## Crystals that contain tungsten and their band gap and effective hole mass

The table below lists the band gap and effective hole mass of 15 crystals that contain tungsten, all calculated with r2SCAN+rVV10 in VASP 6.6.1. Before these calculations, the structures had been relaxed with a different method, r2SCAN+D3(BJ).

```
crystal           band gap (eV)  hole mass (mₑ)
WS2 (P6_3/mmc)              1.1            0.64
WSeS (Cm)                   1.1            0.74
W4SeS7 (Cm)                 1.1            0.67
W2SeS3 (Cm)                 1.1            0.69
WMoSe2S2 (Cm)               1.0            0.78
WMoS4 (Pmmn)                1.0            0.69
WMo3S8 (Cm)                 1.0            0.70
WMo3S8 (Imm2)               1.0            0.71
WMoTeS3 (Pm)                1.0            0.89
W4TeSe4S3 (Cm)              1.0            0.85
W2Mo2Se7S (Pm)              1.0            0.86
WMo3Se2S6 (Pmm2)            0.9            0.76
WMo3Se2S6 (Cm)              0.9            0.78
WAsBr (P6_3mc)              0.8            1.85
WMo3Se4S4 (P3m1)            0.6            0.94
```

The effective hole mass and the band gap tend to run against each other. Where the effective hole mass is larger, the band gap is mostly smaller. WMoTeS3 does not fit this tendency: its effective hole mass is larger than that of WMo3Se2S6 (Pmm2) (0.89 mₑ against 0.76 mₑ), yet its band gap is larger (1.0 eV against 0.9 eV). Another case runs against the tendency. WSeS has a larger effective hole mass than WMoS4, 0.74 mₑ compared with 0.69 mₑ, but its band gap of 1.1 eV is larger than the 1.0 eV found for WMoS4. The largest effective hole mass in the table belongs to WAsBr, at 1.85 mₑ, and the smallest to WS2, at 0.64 mₑ.